## A comparison of band gap and maximum atomic spin moment in crystals that contain bismuth

Listed below are the band gap and maximum atomic spin moment of 7 crystals that contain bismuth, as obtained from calculations at the r2SCAN level with VASP 6.6.1. The calculations were performed on structures that had been relaxed with PBE+D3(BJ) beforehand. The mean atomic mass requires no calculation of the kind reported here, since it is fixed by the chemical formula.

```
crystal            band gap (eV)  max. spin moment of an atom (μB)  mean atomic mass (u)
VBiS4 (P-6m2)               0.00                             1.179                  64.7
VBiSe4 (P-6m2)              0.00                             1.270                  96.0
VBiTe4 (P-6m2)              0.00                             1.342                 128.4
VBiTe2Se2 (P2/m)            0.00                             1.591                 112.2
PrBiSe2Cl2 (P4mm)           0.90                             1.867                  96.5
PrBiTe2Cl2 (P4mm)           0.48                             1.886                 112.7
MnBiSbTe4 (R3m)             0.29                             4.321                 128.0
```

On the whole, a larger band gap is accompanied by a larger maximum atomic spin moment. One departure from the trend concerns PrBiSe2Cl2 and MnBiSbTe4. With 0.90 eV against 0.29 eV, PrBiSe2Cl2 has the larger band gap, but its maximum atomic spin moment (1.867 μB) is smaller than that of MnBiSbTe4 (4.321 μB). The largest maximum atomic spin moment in the table belongs to MnBiSbTe4, with 4.321 μB. At the other end of the range lies VBiS4, with 1.179 μB.